## Point defects in crystals that contain sulfur: gap between filled and empty levels and defect formation energy

Logged here are 19 point defects in crystals that contain sulfur with their gap between filled and empty levels and defect formation energy, computed at the PBE level using GPAW.

| crystal | crystal structure | defect | gap between filled and empty levels (eV) | defect formation energy (eV) |
|---|---|---|---|---|
| AlInCdS4 | – | In-on-S antisite (next to 3 Al), sheet, cell of 28 atoms | 0.000 | 4.0 |
| Sn2SeS3 | Ima2 | H interstitial, cell of 25 atoms | 0.000 | 0.4 |
| NiS | P4_2/mmc | Ni-on-S antisite, cell of 32 atoms | 0.000 | 3.3 |
| InCuSeS | R3m | Cu interstitial, cell of 29 atoms | 0.000 | 1.3 |
| Sb4Te3S3 | – | Te vacancy (site 2 of 3), sheet, cell of 19 atoms | 0.276 | 1.2 |
| MgCdSeS | R3m | S-on-Se antisite, cell of 28 atoms | 1.615 | -0.3 |
| MgHgS2 | P-4m2 | S vacancy, cell of 31 atoms | 1.560 | 2.1 |
| Zn2SeS | P-4m2 | Li interstitial, cell of 33 atoms | 0.000 | 0.6 |
| GeS2 | – | Ge vacancy, sheet, cell of 35 atoms | 0.473 | 3.8 |
| Zn3Se2S | P6_3mc | Zn vacancy (next to 4 Se), cell of 35 atoms | 0.000 | 3.2 |
| CoSbS | P2_13 | S interstitial, cell of 25 atoms | 0.000 | 3.5 |
| Zn4CdTeS4 | R3m | Te-on-S antisite (site 4 of 4), cell of 30 atoms | 0.234 | 0.7 |
| Ba3Se2S | P-6m2 | Se interstitial, cell of 37 atoms | 1.610 | 0.4 |
| Cd2HgSeS2 | P3m1 | Hg-on-Se antisite, +1.6% biaxial strain in the (0001) plane, cell of 24 atoms | 0.162 | 2.0 |
| Zn3CdSe2S2 | P3m1 | Zn vacancy (next to 4 Se), cell of 31 atoms | 0.000 | 3.2 |
| Sn4Pb2Se3S3 | Pm | Sn vacancy (site 1 of 4), cell of 23 atoms | 0.000 | 1.1 |
| SnS2 | – | Sn-on-S antisite, sheet, cell of 36 atoms | 0.636 | 0.8 |
| MgCdS2 | P3m1 | S vacancy (next to 3 Cd and 1 Mg), cell of 35 atoms | 1.885 | 2.7 |
| La2SO2 | P-3m1 | S vacancy, cell of 29 atoms | 0.323 | 4.8 |

The defect formation energy is highest for the S vacancy in La2SO2 (4.8 eV) and lowest for the S-on-Se antisite in MgCdSeS (-0.3 eV). As far as this table goes, knowing the defect formation energy of a crystal tells one little about its gap between filled and empty levels. Mean defect formation energy: 0.8 eV for the 3 crystals that contain tin, 2.3 eV for all the others.

Defect energies are given for neutral defects, with atoms exchanged with the pure elements.